### Table of shear modulus and band gap for crystals of space group Pm

The table lists the shear modulus and band gap of 7 crystals of space group Pm, as calculated with LDA in CP2K. It is usual for LDA to give band gaps smaller than the measured values.

```
crystal       shear modulus (GPa)  band gap (eV)
Al3GaSb4                       32           0.59
Al3GaSb2As2                    36           0.38
InBi2SbTe4S2                   19           0.28
Al2GaInSb4                     29           0.26
CdSnTeSe                       21           0.00
ZnSnTeSe                       17           0.00
GeSn6C                         26           0.00
```

In most cases, the band gap is larger where the shear modulus is higher. The tendency is not followed by GeSn6C and InBi2SbTe4S2. Although the shear modulus of GeSn6C is higher (26 GPa against 19 GPa), its band gap is smaller than that of InBi2SbTe4S2 (0.00 eV against 0.28 eV). Crystals that contain tin, 3 in number, average 0.00 eV in band gap, while the remaining crystals average 0.38 eV.